### Crystals that contain copper: density and mean nearest-neighbour distance

We calculated the density and mean nearest-neighbour distance of 12 crystals that contain copper. The method was LDA, and the program was VASP. Unlike the other columns, the mean atomic mass is not computed. It is fixed by the composition. These calculations say nothing about whether all the crystals can be made. A few of them exist only on paper.

| crystal | structure | mean atomic mass (u) | density (g/cm³) | mean nearest-neighbour distance (Å) |
|---|---|---|---|---|
| Cu3Ru | P4/mmm | 72.9 | 10.4 | 2.504 |
| In3Ni2Cu | Cmmm | 87.6 | 8.8 | 2.573 |
| NiCuBC | Amm2 | 36.3 | 7.4 | 1.811 |
| Cu2O | Pn-3m | 47.7 | 6.5 | 1.811 |
| CuAgSe | Cmcm | 83.5 | 7.6 | 2.405 |
| TiCoCu2 | P4mm | 58.5 | 8.3 | 2.424 |
| Cu2IBr3 | P-6m2 | 82.3 | 5.4 | 2.447 |
| Cu3Ir | P6_3/mmc | 95.7 | 13.4 | 2.542 |
| In4CuPd | P4/mmm | 104.9 | 8.6 | 2.693 |
| Al3Cu2Ag | P2/m | 52.7 | 6.3 | 2.582 |
| CuAgPtSn | F-43m | 121.3 | 12.9 | 2.727 |
| CuBiSO | P4/nmm | 80.1 | 8.7 | 2.323 |

Sorting by mean atomic mass roughly sorts the crystals by mean nearest-neighbour distance as well. Where the mean atomic mass is higher, the mean nearest-neighbour distance is usually larger. CuAgSe and Al3Cu2Ag run against this trend. CuAgSe has the higher mean atomic mass (83.5 u against 52.7 u). Yet its mean nearest-neighbour distance is smaller, at 2.405 Å against 2.582 Å.